# Crystals of space group P4mm: density of states near the Fermi level, degree of spin polarisation near the Fermi level and net spin moment per atom

For 12 crystals of space group P4mm, the density of states near the Fermi level, degree of spin polarisation near the Fermi level and net spin moment per atom were calculated with PBE in CP2K and collected in the table below. The crystal structures had been relaxed beforehand with PBEsol. The column of mean atomic masses was obtained from the formulas, not from the calculations. The calculations did not settle whether each of these crystals can be made. Some of them exist only on paper.

\begin{tabular}{lrrrr}
\hline
crystal & DOS within 0.2 eV of the Fermi level (states/eV per atom) & degree of spin polarisation (\%) & net moment per atom (μB) & mean atomic mass (u) \\
\hline
PtRuSiGe & 0.6 & 20.50 & 0.108 & 99 \\
Mn3Rh3Sn2 & 0.9 & 5.25 & 1.208 & 89 \\
CrFeCu2Sb2 & 0.8 & 45.04 & 1.063 & 80 \\
Mn3Ni2Pt3 & 0.9 & 1.25 & 1.550 & 108 \\
Mn3Fe3Sn2 & 0.7 & 5.50 & 1.694 & 71 \\
VPbO3 & 0.2 & 100.00 & 0.200 & 61 \\
Mn2Cu2SbAs & 0.3 & 2.77 & 0.033 & 72 \\
Mn3GaCo3Ge & 0.8 & 8.74 & 1.253 & 60 \\
Mg2MnZnO4 & 0.1 & 26.65 & 0.605 & 29 \\
Al3CoNiRh & 0.4 & 21.05 & 0.091 & 50 \\
Mn3In2Ru3C2 & 0.6 & 24.37 & 0.755 & 72 \\
Fe3Cu5 & 0.6 & 50.26 & 0.987 & 61 \\
\hline
\end{tabular}

Mn3Fe3Sn2 showed the largest net spin moment per atom in the table (1.694 μB), while the smallest net spin moment per atom, 0.033 μB, was found for Mn2Cu2SbAs. The table showed a tendency for crystals of larger net spin moment per atom to have a higher density of states near the Fermi level. The tendency did not hold for Mn3Fe3Sn2 and Mn3Rh3Sn2. With a larger net spin moment per atom (1.694 μB against 1.208 μB), Mn3Fe3Sn2 nevertheless had the lower density of states near the Fermi level of the two (0.7 states/eV per atom against 0.9 states/eV per atom). Averaged over the 3 crystals that contain iron, the net spin moment per atom was 1.248 μB, and over the rest 0.645 μB.